For 8 crystals that contain selenium, the elastic constant C33, elastic constant C13 and volume per atom were calculated with MACE-MPA-0 in MACE 0.3.16. The results are given below.

```
crystal     structure  C33 (GPa)  C13 (GPa)  volume per atom (Å³)
Co3Ge2Se2        R-3m     129.17       80.8                 15.05
CrAgSeS           R3m     139.63       57.7                 20.23
AlAuSe2         P-3m1     115.51       67.6                 20.67
Zr3Hf2Se10       R-3m     109.81       29.9                 22.04
LiYTeSe          P3m1      66.17        6.2                 26.41
In2Se2S         P-6m2     125.94       25.4                 27.10
Hg2SeS           P3m1      75.41       29.6                 29.07
Y2Se2S          P-6m2     124.11       -1.5                 30.37
```

At 30.37 Å³, the volume per atom of Y2Se2S is the largest in the set. The volume per atom of Co3Ge2Se2, 15.05 Å³, is the smallest. In general, a larger volume per atom goes with a lower elastic constant C13 in this table. Hg2SeS is an exception to this: its volume per atom is larger than that of LiYTeSe (29.07 Å³ against 26.41 Å³), yet its elastic constant C13 is higher (29.6 GPa against 6.2 GPa). Crystals that contain sulfur, 4 in total, average 26.69 Å³ in volume per atom, compared with 21.04 Å³ for the remaining ones.